### Point defects in crystals that contain nitrogen and their gap between filled and empty levels and maximum atomic spin moment

The table holds 11 point defects in crystals that contain nitrogen. It lists their gap between filled and empty levels and maximum atomic spin moment. VASP was used to compute these with HSE06. All structures had been relaxed with r2SCAN before this step.

| crystal | crystal structure | defect | gap between filled and empty levels (eV) | max. spin moment of an atom (μB) |
|---|---|---|---|---|
| AlN | zinc blende | 3.7% Co | 2.1 | 2.9 |
| CuCSN | R3m | Al-doped, cell of 52 atoms | 1.7 | 0.5 |
| Ge3N4 | P6_3/m | 8.33% Ag | 1.4 | 0.5 |
| MgCN2 | R-3m | far pair of Ge dopants, cell of 64 atoms | 1.1 | 0.3 |
| Si3Ge3N8 | R3 | In-doped, cell of 28 atoms | 1.0 | 0.5 |
| Mg3MoN4 | Pmn2_1 | Ag-doped, cell of 32 atoms | 1.0 | 0.3 |
| Al3AsPN | Imm2 | As interstitial, cell of 31 atoms | 0.8 | 0.3 |
| AlIn2N3 | P3m1 | Hg-doped, cell of 24 atoms | 0.4 | 0.4 |
| Cu3N | ReO3 type | 11.1% Si | 0.3 | 0.2 |
| Sn3N4 | Fd-3m | Sn vacancy (4-fold site), cell of 27 atoms | 0.0 | 0.6 |
| AlGaPN | Pmn2_1 | 25% Mn | 0.0 | 3.9 |

AlGaPN with 25% Mn has the largest maximum atomic spin moment in the table, at 3.9 μB. Cu3N with 11.1% Si has the smallest, at 0.2 μB. The gap between filled and empty levels does not follow the maximum atomic spin moment in any clear way here. Split the table by whether the crystals contain aluminium. The 4 that do have a mean maximum atomic spin moment of 1.9 μB. The rest have 0.4 μB.